Crystals of space group P6_3mc compared by lattice parameter a and minimum direct gap

Here we compare 8 crystals of space group P6_3mc. We calculate their lattice parameter a and minimum direct gap with PBE+D3, using CP2K.

```
crystal  a (Å)  minimum direct gap (eV)
ZnSe      4.01                     1.24
SnO2      3.27                     1.03
SnSeS     3.80                     0.94
ZnS       3.81                     2.11
GaInS2    3.75                     0.81
CdS       4.15                     1.13
H4NF      4.40                     9.38
ZnO       3.27                     0.63
```

On the whole, the crystals with the larger minimum direct gap also have the larger lattice parameter a. ZnS and CdS break the tendency. The minimum direct gap is larger for ZnS (2.11 eV, against 1.13 eV), while the lattice parameter a is smaller for ZnS (3.81 Å, against 4.15 Å). Each step down the group raises the lattice parameter a: ZnO 3.27 Å, ZnS 3.81 Å, ZnSe 4.01 Å.